The table lists the density of states near the Fermi level and work function of 11 films that contain ruthenium, calculated with PBEsol in SIESTA.

| crystal | crystal structure | film | DOS within 0.2 eV of the Fermi level (states/eV per atom) | work function (eV) |
|---|---|---|---|---|
| NiRu2(111) | – | 13 Å, Ni at the surface | 1.51 | 4.7 |
| PdRu2(111) | – | 13 Å, Pd at the surface | 1.21 | 5.0 |
| AlRu(110) | CsCl type | 6.3 Å | 0.94 | 4.7 |
| TiTa2Ru3(101) | P4/mmm | 11.6 Å | 0.80 | 3.7 |
| Ta10CuRuW8(110) | – | 9 Å, Cu at the surface | 0.79 | 4.5 |
| LaRu2P2(101) | I4/mmm | 7.5 Å | 0.76 | 4.6 |
| CuRuBC(010) | Amm2 | 3.5 Å | 0.76 | 4.7 |
| HfTiRu2(110) | – | 9 Å, Ti at the surface | 0.73 | 4.1 |
| VRuO4(010) | P2_1/c | 7.2 Å | 0.70 | 5.4 |
| Al5Cu3Ru2(100) | C2/m | 6.1 Å | 0.47 | 4.4 |
| NiRuSi4(100) | C2/m | 6.2 Å | 0.46 | 5.0 |

Across these crystals, the density of states near the Fermi level does not follow the work function in any evident way. NiRu2(111) has the highest density of states near the Fermi level in the table at 1.51 states/eV per atom, while NiRuSi4(100) has the lowest at 0.46 states/eV per atom.